Volume per atom and minimum optical phonon frequency for a set of crystals of three elements

The table below lists the volume per atom and minimum optical phonon frequency of 14 crystals of three elements, as calculated with PBE in VASP.

```
crystal         structure  volume per atom (Å³)  min. optical phonon at Γ (cm⁻¹)
LiGa2Pd           Heusler                 14.84                           133.39
TaHgO3   cubic perovskite                 13.20                          −110.50
Al4As3P                Cm                 22.83                            77.23
InBO3                Pmmn                 11.51                            49.15
Mg3ZnO4              Cmmm                  9.74                           151.72
Sc2AgSn             F-43m                 21.91                            72.23
Na2MoO4            spinel                 13.98                           108.95
Ni2SiGe            Pmc2_1                 12.98                           122.05
Cs4SnS4             P-43m                 40.19                            26.41
Mg3CdS4             Pm-3m                 18.72                            72.54
GeTeO4               Cmmm                 12.27                           −88.44
Al4SbP3              Amm2                 22.98                            62.01
Pb2SbI               P3m1                 42.19                            41.53
TiAl2Co              P3m1                 14.68                            88.24
```

Of the crystals listed, Mg3ZnO4 has the highest minimum optical phonon frequency (151.72 cm⁻¹), while TaHgO3 has the lowest minimum optical phonon frequency (−110.50 cm⁻¹). No clear relation between the minimum optical phonon frequency and the volume per atom can be seen in this table.

In the table, imaginary phonon frequencies are written as negative numbers. A negative entry therefore indicates that the structure is not stable in this form.